### Data for crystals of space group Pmm2 that contain bromine: calculated density and lattice parameter a

Listed here are 6 crystals of space group Pmm2 that contain bromine with their density and lattice parameter a. These are calculated values, obtained with PBEsol in GPAW, not measurements. The mean atomic mass is not a result of the calculations. It follows directly from the chemical formula. Not all crystals in this list are known to be makeable, and calculations like these cannot settle that. Some exist only on paper.

| crystal | density (g/cm³) | mean atomic mass (u) | a (Å) |
|---|---|---|---|
| CaPbPBr | 4.02 | 89.54 | 4.0836 |
| SrPbPBr | 4.21 | 101.42 | 4.1680 |
| BaPbPBr | 4.42 | 113.85 | 4.2445 |
| CdHgPBr | 6.05 | 105.97 | 4.4242 |
| SrCdAsBr | 4.94 | 88.71 | 4.5177 |
| CsGeI2Br | 4.66 | 107.85 | 5.8156 |

The largest lattice parameter a in the table belongs to CsGeI2Br (5.8156 Å). The smallest lattice parameter a belongs to CaPbPBr (4.0836 Å). Broadly, the lattice parameter a follows the density: a higher density mostly goes with a larger lattice parameter a. Compare CdHgPBr with CsGeI2Br: the density of CdHgPBr is higher (6.05 g/cm³ against 4.66 g/cm³), while its lattice parameter a is smaller (4.4242 Å against 5.8156 Å). This runs against the tendency.